## Computed densities of states near the Fermi level across crystals of three elements

Here are calculated values for 17 crystals of three elements, covering densities of states near the Fermi level, obtained with PBE using FLEUR. These calculations start from structures that had already been relaxed with PBEsol. The mean atomic mass given in the table is derived from the formula alone.

| crystal | structure | mean atomic mass (u) | DOS within 0.2 eV of the Fermi level (states/eV per atom) |
|---|---|---|---|
| RuWSi2 | Heusler | 85.27 | 0.839 |
| AlPtW6 | Pm-3 | 165.64 | 0.421 |
| LiPbN | P4_2/mmc | 76.05 | 0.237 |
| VMoC | I-4m2 | 52.97 | 0.707 |
| Ti3Ga4Mo3 | Amm2 | 71.03 | 0.423 |
| FeCo2Pd | P4/mmm | 70.03 | 0.888 |
| YAlNi | P-62m | 58.19 | 0.756 |
| ZnAlPt | half-Heusler | 95.81 | 0.393 |
| Ni3PtMo4 | P4/mmm | 94.37 | 0.891 |
| Ni2CuIr | Pmmm | 93.29 | 1.390 |
| LiCdAu6 | P4/mmm | 162.65 | 0.308 |
| HfV3Si4 | Pm | 55.46 | 0.755 |
| Li4CuF5 | I4/mmm | 18.63 | 0.072 |
| AlGaRu2 | Heusler | 74.71 | 0.822 |
| RuOsB4 | Pmm2 | 55.76 | 0.213 |
| NiPdSi4 | P4/mmm | 46.24 | 0.324 |
| Ti2AlCu | P4mm | 46.57 | 0.777 |

The density of states near the Fermi level is highest for Ni2CuIr, at 1.390 states/eV per atom, and lowest for Li4CuF5, at 0.072 states/eV per atom. There is no obvious connection between the density of states near the Fermi level and the mean atomic mass across these crystals.